I ran MACE-MPA-0 calculations in MACE 0.3.16 for 20 crystals that contain tellurium, and the table gives the resulting shear modulus, elastic constant C44, density and transverse speed of sound.

```
crystal      structure  shear modulus (GPa)  C44 (GPa)  density (g/cm³)  transverse speed of sound (km/s)
Mg3Te2Se          P3m1                   14       11.1            3.544                              1.97
ZnHgTeS          P-4m2                   13       11.2            6.278                              1.43
Hg6TeSe2S3        P3m1                   14       11.6            7.300                              1.36
Hg3TeSeS          P3m1                   14       12.1            7.313                              1.37
HgCdTe2         P4/mmm                   16       13.6            8.024                              1.41
Ge2SnTeSe2        P3m1                   13       13.8            5.655                              1.53
Mg8TeSe3S4        P3m1                   16       13.8            2.742                              2.45
In3Te4           Fd-3m                    9       14.5            5.826                              1.27
Mg2Zn2TeSe3        R3m                   18       15.6            4.158                              2.10
AlTe         rock salt                   24       16.6            5.056                              2.20
Zn2TeS             R3m                   21       18.4            4.881                              2.08
Mg3Te2Se         I-4m2                   14       18.7            3.557                              1.98
Zn6TeSe4S         P3m1                   24       20.2            4.978                              2.19
ZnTe         rock salt                   22       20.7            6.705                              1.82
SrMgTe2           R-3m                   20       23.5            4.807                              2.05
MgSnPbTe3         P3m1                   21       29.6            6.395                              1.82
Co2CuTe4        spinel                   30       30.4            7.408                              2.03
Zn4TeSe3         P-43m                   24       32.9            5.143                              2.14
Y2PTe2Se         P-3m1                   27       38.6            5.834                              2.14
Mg6TeSeO12         R-3                   71       74.6            4.098                              4.16
```

Crystals with a higher transverse speed of sound mostly had a higher shear modulus as well. One exception was Mg8TeSe3S4: its transverse speed of sound was higher than that of Co2CuTe4 (2.45 km/s against 2.03 km/s), yet its shear modulus was lower (16 GPa against 30 GPa). In terms of transverse speed of sound, Mg6TeSeO12 was at the top with 4.16 km/s and In3Te4 at the bottom with 1.27 km/s. I split the table into the 4 crystals that contain mercury and the remainder. The mean transverse speed of sound was 1.39 km/s for the first group and 2.12 km/s for the second.